Outward shift of the neighbours, defect formation energy and density of states near the Fermi level, calculated with PBEsol in VASP, for 15 boron vacancies. Values are below.

```
crystal	crystal structure	defect	mean outward shift of neighbours (Å)	defect formation energy (eV)	DOS within 0.4 eV of the Fermi level (states/eV per atom)
La4B2N5	C2/m	B vacancy, cell of 32 atoms	0.28	3.453	0.13
ScTaB4	Pmmm	B vacancy (site 2 of 2), cell of 23 atoms	0.05	3.290	0.21
WB2	P6_3/mmc	B vacancy (site 1 of 3), cell of 47 atoms	0.00	2.712	0.29
ReB2	P6_3/mmc	B vacancy, cell of 53 atoms	-0.05	2.648	0.27
Zr2HfMoB8	Pmmm	B vacancy (site 1 of 2), cell of 23 atoms	0.05	1.913	0.19
CaRh2B2	Fddd	B vacancy, cell of 29 atoms	-0.04	1.718	0.25
Fe3CoB4	Amm2	B vacancy (site 1 of 3), cell of 23 atoms	-0.02	1.519	0.73
Re7B3	P6_3mc	B vacancy, cell of 39 atoms	-0.04	1.254	0.53
FeNiB2	Amm2	B vacancy (site 2 of 2), cell of 23 atoms	-0.03	0.963	0.49
MoB2	R-3m	B vacancy (site 2 of 2), cell of 23 atoms	-0.06	0.835	0.30
RuB2	Pmmn	B vacancy, cell of 23 atoms	-0.08	0.804	0.21
HfTiBN	R3m	B vacancy, cell of 27 atoms	0.07	0.256	0.27
NbMoB4	Pmmm	B vacancy (site 1 of 2), cell of 23 atoms	0.00	0.174	0.36
AlB2PN2	Imm2	B vacancy (next to 4 N), cell of 29 atoms	0.39	-0.567	0.08
AlBSbN	R3m	B vacancy, cell of 27 atoms	0.23	-1.062	0.13
```

The B vacancy in La4B2N5 has the highest defect formation energy in the table, 3.453 eV. The B vacancy in AlBSbN has the lowest, −1.062 eV. Outward shift of the neighbours and defect formation energy do not follow each other here in any clear way. The defect energies use the pure elements as the source and sink of atoms. All defects are neutral.